Here 10 crystals that contain silicon are listed with shear modulus, elastic constant C33 and Poisson's ratio. These values were calculated in the unnamed plane-wave code with PBEsol.

```json
[
  {"crystal": "GaAgSiSe4 (I-4)", "shear modulus (GPa)": 17.71, "C33 (GPa)": 50.9, "Poisson's ratio": 0.290},
  {"crystal": "Ga2SiS (I-42d)", "shear modulus (GPa)": 37.02, "C33 (GPa)": 102.8, "Poisson's ratio": 0.266},
  {"crystal": "HfMoSi (P3m1)", "shear modulus (GPa)": 44.57, "C33 (GPa)": 246.2, "Poisson's ratio": 0.370},
  {"crystal": "K2La2Si3O10 (I4/mmm)", "shear modulus (GPa)": 70.61, "C33 (GPa)": 131.1, "Poisson's ratio": 0.258},
  {"crystal": "HfSiS (P4/nmm)", "shear modulus (GPa)": 99.44, "C33 (GPa)": 266.5, "Poisson's ratio": 0.224},
  {"crystal": "MgZnSi2O6 (R3)", "shear modulus (GPa)": 101.06, "C33 (GPa)": 321.6, "Poisson's ratio": 0.282},
  {"crystal": "SiGe5N8 (I-4)", "shear modulus (GPa)": 106.42, "C33 (GPa)": 287.4, "Poisson's ratio": 0.277},
  {"crystal": "WSi2 (P6_222)", "shear modulus (GPa)": 158.12, "C33 (GPa)": 440.6, "Poisson's ratio": 0.225},
  {"crystal": "NbMoSi4 (P4/mmm)", "shear modulus (GPa)": 160.40, "C33 (GPa)": 458.6, "Poisson's ratio": 0.184},
  {"crystal": "SiC5 (P-3m1)", "shear modulus (GPa)": 298.81, "C33 (GPa)": 884.8, "Poisson's ratio": 0.143}
]
```

The table shows a tendency. As the shear modulus grows, the elastic constant C33 mostly grows as well. Compare K2La2Si3O10 with HfMoSi. The shear modulus of K2La2Si3O10 is higher: 70.61 GPa against 44.57 GPa. The elastic constant C33 of K2La2Si3O10 is lower: 131.1 GPa against 246.2 GPa. The elastic constant C33 is highest for SiC5 (884.8 GPa). It is lowest for GaAgSiSe4 (50.9 GPa).